What you see in the table are the maximum gap near the Fermi level and maximum atomic spin moment of 14 point defects in crystals that contain oxygen, calculated with r2SCAN using VASP. The geometry of each crystal comes from an earlier relaxation with PBE.

```
crystal,crystal structure,defect,max. gap near the Fermi level (eV),max. spin moment of an atom (μB)
SiGeO4,I-4,"Ga-doped, +2.25% biaxial strain in the (001) plane, cell of 24 atoms",4.636,0.19
Sr2TaGaO6,I4/m,"Cl-doped, cell of 40 atoms",4.391,0.32
ZrHf3O8,P-4m2,"Hf vacancy (site 1 of 2), cell of 47 atoms",3.580,0.64
Zr2SiGeO8,I-4,"Bi-doped, cell of 24 atoms",3.293,0.13
TiSiO4,I-4m2,"Ti interstitial, −1.5% biaxial strain in the (001) plane, cell of 25 atoms",3.074,1.61
ZnBeO2,I-42d,"Zn vacancy, cell of 31 atoms",2.407,0.41
BiSbO4,C2/c,25% Pb,2.213,0.24
TaNbO5,Pm,"H interstitial, cell of 29 atoms",2.004,0.38
Al3InO6,R3,16.7% N,1.999,0.56
Li2NbBiO6,R3,"Bi interstitial, cell of 41 atoms",1.703,0.19
ZrTiPb2O6,Pmm2,16.7% N,1.254,0.54
BaSnO3,Cmmm,"Ba vacancy, −1.2% biaxial strain in the (110) plane, cell of 29 atoms",1.071,0.13
TeO2,P4_32_12,"P-doped, cell of 24 atoms",1.025,0.34
MnAs2O6,P-31m,"As vacancy, cell of 26 atoms",0.404,3.14
```

Sorting by maximum gap near the Fermi level tells you little about the maximum atomic spin moment. The two don't follow each other in any obvious way in this set.